On the band gap and effective hole mass of crystals that contain selenium

The following table gathers calculated band gap and effective hole mass for 15 crystals that contain selenium. The calculations were performed in VASP at the HSE06+D3 level.

| crystal | structure | band gap (eV) | hole mass (mₑ) |
|---|---|---|---|
| InBiSe3 | R3m | 1.3 | 0.6 |
| In2Sb2SeS | Pm | 1.5 | 0.8 |
| In4Sb4Se3S | Cm | 1.5 | 0.9 |
| SnSe2 | P6_3mc | 1.3 | 0.4 |
| SiSe2 | CdI2 type | 1.1 | 0.3 |
| InSbSe | Pm | 1.4 | 0.9 |
| Bi3Sb3Te3Se4S2 | P1 | 1.2 | 0.9 |
| H4SeCN2 | Pmc2_1 | 4.0 | 1.1 |
| H6SeC8 | P2_1 | 3.2 | 3.4 |
| In2TeSe | P-3m1 | 1.0 | 0.2 |
| H27SeC17 | P-1 | 3.5 | 3.1 |
| GaSe | R3m | 1.9 | 0.3 |
| HfSe2 | CdI2 type | 1.1 | 0.3 |
| PH2SeC8F3 | P-1 | 2.1 | 2.4 |
| H4SeCN2 | P-42_1m | 4.5 | 2.2 |

No crystal in the table exceeds H4SeCN2 (P-42_1m) in band gap (4.5 eV), and none falls below In2TeSe (1.0 eV). On the whole, crystals with a larger band gap also have a larger effective hole mass, though the tendency is not without exceptions. Compare GaSe with Bi3Sb3Te3Se4S2: the band gap is larger for GaSe (1.9 eV, against 1.2 eV), whereas the effective hole mass is smaller (0.3 mₑ, against 0.9 mₑ). For the other crystals the mean band gap is 1.3 eV, while for the 5 that contain carbon it is 3.5 eV.